**Calculated distance to the site's neighbours and change in volume per atom of point defects in crystals that contain gallium**

Below are 9 point defects in crystals that contain gallium with their distance to the site's neighbours and change in volume per atom, as calculated using UPET 0.3.1 with PET-OMat-S.

```
crystal    crystal structure                                                               defect  mean distance to neighbours (Å)  change in volume (%)
Al3GaSb4                 R3m                                           Hg-doped, cell of 32 atoms                           2.7842                 1.021
GaFe3                  Fm-3m                                                             12.5% Sn                           2.5811                 1.879
GaIn3P4                  R3m                                           Si-doped, cell of 32 atoms                           2.3721                -0.204
GaP                    I-4m2  Si-doped, +1.2% biaxial strain in the (001) plane, cell of 32 atoms                           2.3097                -0.365
Sc2GaInN4               R-3m                                           Sn-doped, cell of 32 atoms                           2.2438                 1.903
Al3Ga2N5                R-3m                                                               25% Mg                           2.1882                 0.743
GaIn3N4                 P3m1                                            O-doped, cell of 32 atoms                           2.1720                 0.287
Ga3InN4                 P3m1                                                              6.25% C                           1.9778                 0.955
Al2GaB2N5                R3m                                                                20% C                           1.5833                 2.538
```

Of all entries, Al2GaB2N5 with 20% C has the largest change in volume per atom at 2.538 %, while Si-doped GaP has the smallest at -0.365 %. There is no evident trend linking distance to the site's neighbours to change in volume per atom in the data below.